Calculated work function, density of states near the Fermi level, surface energy and mean nearest-neighbour distance for films with (110) faces

Below are 20 films with (110) faces with their work function, density of states near the Fermi level, surface energy and mean nearest-neighbour distance. All values were calculated in VASP 6.6.1 at the PBE level.

```
crystal         crystal structure    film  work function (eV)  DOS within 0.2 eV of the Fermi level (states/eV per atom)  surface energy (J/m²)  mean nearest-neighbour distance (Å)
Zr2CuOs(110)               P4/mmm   6.9 Å                4.00                                                       0.75                    1.6                                2.748
Al2NiRu(110)               P4/mmm   6.4 Å                4.75                                                       0.52                    1.9                                2.518
AlCo(110)               CsCl type   6.0 Å                4.79                                                       0.88                    2.2                                2.441
PdPtSi2(110)               Pmc2_1   9.2 Å                4.82                                                       0.35                    1.1                                2.424
TiTa(110)               CsCl type   6.9 Å                4.69                                                       1.67                    2.0                                2.740
NiIr(110)                  P4/mmm   3.8 Å                5.31                                                       1.80                    2.5                                2.497
Al2NiCu(110)               P4/mmm   4.1 Å                4.67                                                       0.37                    1.3                                2.486
TaNi2(110)                 I4/mmm   4.5 Å                4.51                                                       0.69                    2.0                                2.448
AlNiAg(110)                  I4mm  10.6 Å                4.64                                                       0.53                    1.2                                2.497
AlNi(110)               CsCl type  22.5 Å                4.77                                                       0.45                    1.6                                2.486
AgPb(110)               CsCl type  12.9 Å                3.91                                                       0.41                    0.4                                3.102
Cd2Ni3Sn2(110)               C2/m   3.9 Å                4.25                                                       0.72                    1.0                                2.495
ZrTiSi4(110)                 F222   6.4 Å                3.97                                                       0.53                    2.0                                2.504
IrMo(110)                    Pmma   5.9 Å                4.51                                                       1.05                    3.1                                2.571
LiAg(110)               CsCl type  13.5 Å                3.47                                                       0.32                    0.6                                2.724
TaNb3(110)                  Fm-3m  11.7 Å                4.57                                                       1.45                    2.2                                2.798
LiTiO2(110)                P4/mmm   4.2 Å                2.15                                                       0.36                    0.6                                1.988
YCu(110)                CsCl type   9.8 Å                3.22                                                       0.85                    1.1                                2.861
CoSi(110)               CsCl type   5.9 Å                4.94                                                       0.66                    1.0                                2.365
TiSi(110)               rock salt   5.4 Å                4.45                                                       0.82                    1.9                                2.504
```

The surface energy broadly follows the density of states near the Fermi level: a higher density of states near the Fermi level usually comes with a higher surface energy. Against the trend, YCu(110) has a surface energy of 1.1 J/m², lower than the 2.0 J/m² of ZrTiSi4(110), even though its density of states near the Fermi level of 0.85 states/eV per atom is higher than the 0.53 states/eV per atom of ZrTiSi4(110). Cd2Ni3Sn2(110) and AlNi(110) likewise break the pattern. Although the density of states near the Fermi level of Cd2Ni3Sn2(110) is higher (0.72 states/eV per atom against 0.45 states/eV per atom), its surface energy is lower (1.0 J/m² against 1.6 J/m²). For the 3 entries that contain tantalum, the mean density of states near the Fermi level comes to 1.27 states/eV per atom, against 0.67 states/eV per atom for the others. Of all entries, NiIr(110) shows the highest density of states near the Fermi level (1.80 states/eV per atom) and LiAg(110) the lowest (0.32 states/eV per atom).